## Calculated maximum zone-centre phonon frequency without LO shift, minimum optical phonon frequency and c-axis lattice thermal conductivity at 300 K of crystals that contain tellurium

This table gives calculated maximum zone-centre phonon frequency without LO shift, minimum optical phonon frequency and c-axis lattice thermal conductivity at 300 K for 12 crystals that contain tellurium. The calculations used PET-OMat-S+D3(BJ) and were run in UPET 0.3.1.

| crystal | max. phonon at Γ, no LO shift (cm⁻¹) | min. optical phonon at Γ (cm⁻¹) | c-axis lattice thermal conductivity at 300 K (W/(m K)) |
|---|---|---|---|
| Zn3TeS2 (P3m1) | 329 | 40 | 6 |
| MgZn2Te2Se (I-4m2) | 306 | 44 | 5 |
| MgCu2GeTe4 (I-42m) | 271 | 38 | 3 |
| TlAgHg2Te4 (I-42m) | 144 | 20 | 1 |
| Mg3TeSe2 (I-4m2) | 313 | 49 | 5 |
| Zn2HgTe2Se (I-4m2) | 192 | 24 | 1 |
| Cu2HgGeTe4 (I-42m) | 227 | 28 | 2 |
| MoTeSe (R3m) | 322 | 139 | 4 |
| Zn2TeSe (I-42d) | 215 | 55 | 10 |
| CdCu2GeTe4 (I-42m) | 228 | 31 | 2 |
| ZnCu2GeTe4 (I-42m) | 226 | 47 | 7 |
| AlAgHg2Te4 (I-42m) | 303 | 21 | 1 |

In the table, 4 crystals contain mercury. Their mean c-axis lattice thermal conductivity at 300 K is 1 W/(m K), compared with 5 W/(m K) for the rest. The minimum optical phonon frequency mostly goes up with the c-axis lattice thermal conductivity at 300 K. Zn3TeS2 and MoTeSe are an exception. Zn3TeS2 has a higher c-axis lattice thermal conductivity at 300 K than MoTeSe (6 W/(m K) and 4 W/(m K)), but a lower minimum optical phonon frequency (40 cm⁻¹ and 139 cm⁻¹).